# Crystals that contain titanium: density and effective hole mass

For 7 crystals that contain titanium we list here the density and effective hole mass, which were obtained from calculations with vdW-DF-cx, carried out in SIESTA.

| crystal | structure | density (g/cm³) | hole mass (mₑ) |
|---|---|---|---|
| ZrHfTiSiO8 | Pmm2 | 3.719 | 2.1 |
| TiSn3O8 | I-42m | 6.503 | 1.7 |
| Hf3TiO8 | I-42m | 9.063 | 1.6 |
| TiMnIr2Br12 | C2 | 5.628 | 1.5 |
| LiTiAlPd | F-43m | 5.432 | 1.1 |
| TiO2 | Pbcn | 4.329 | 1.1 |
| Hf2TiSi3C6 | P31m | 6.108 | 0.9 |

The highest density in the table belongs to Hf3TiO8 and the lowest to ZrHfTiSiO8, the two values being 9.063 g/cm³ and 3.719 g/cm³. No clear connection between the effective hole mass and the density can be made out in this table.